Results for crystals of four elements: net spin moments per atom

The table below lists the net spin moments per atom of 7 crystals of four elements, which I calculated with LDA in GPAW. All structures had been relaxed with PBE first, and the calculations here were done on those. I took the mean atomic mass directly from the formula, as it did not come out of the calculations.

\begin{tabular}{lrr}
\hline
crystal & net moment per atom (μB) & mean atomic mass (u) \\
\hline
Nb2CrWN4 (P-3m1) & 0.00 & 59.71 \\
Al7Co2Cu3Ru2 (P4mm) & 0.00 & 49.97 \\
Cs2TiAgF6 (Fm-3m) & 0.09 & 53.55 \\
CaRu2PbO6 (I-42m) & 0.21 & 54.54 \\
Ti4Ga2Fe5Co (Amm2) & 0.53 & 55.76 \\
MnAlInCu (P4mm) & 0.61 & 65.07 \\
Co2Ni2PdPt3 (Pmm2) & 0.83 & 115.86 \\
\hline
\end{tabular}

There was a general tendency for a larger net spin moment per atom to go with a higher mean atomic mass. One exception was CaRu2PbO6: its net spin moment per atom was larger than that of Nb2CrWN4 (0.21 μB against 0.00 μB), yet its mean atomic mass was lower (54.54 u against 59.71 u).

Calculations of this kind did not show whether all of these crystals can be made, and some of them exist only on paper.